**Minimum direct gap, electron affinity and ionisation energy in films with (010) faces**

The table lists minimum direct gap, electron affinity and ionisation energy for 9 films with (010) faces. All values were calculated with r2SCAN in VASP 6.6.1. Before these calculations, the crystal structures had been relaxed with another method, PBEsol.

```
crystal          crystal structure                     film  minimum direct gap (eV)  electron affinity (eV)  ionisation energy (eV)
Cd3HgGe4N8(010)                  –  14 Å, Hg at the surface                      1.5                    4.76                    6.06
Al2GaSb3(010)                 Imm2                   19.6 Å                      1.4                    4.04                    4.91
TaInO4(010)                   P2/c                   17.4 Å                      3.8                    3.54                    7.31
SnPb2TeSe2(010)               Immm                   13.1 Å                      0.7                    3.50                    4.03
Sb4Te5Se(010)                   Cm                    4.2 Å                      1.5                    3.49                    5.02
Ge3Sn(010)                  P2_1/m          8.2 Å, H-capped                      1.4                    3.43                    4.82
Mg3Se2S(010)                Cmc2_1                   10.8 Å                      3.4                    3.13                    6.51
YAl2InN4(010)                    –   12 Å, Y at the surface                      1.2                    1.87                    3.04
LaYO3(010)                  P2_1/m                    7.5 Å                      3.6                    1.00                    4.41
```

Minimum direct gap and ionisation energy tend to move together. Where the minimum direct gap is larger, the ionisation energy is mostly higher. LaYO3(010) goes against this. Its minimum direct gap is larger than that of Cd3HgGe4N8(010), 3.6 eV against 1.5 eV. Yet its ionisation energy is lower: 4.41 eV against 6.06 eV. TaInO4(010) has the largest minimum direct gap in the table, at 3.8 eV. SnPb2TeSe2(010) has the smallest minimum direct gap, at 0.7 eV.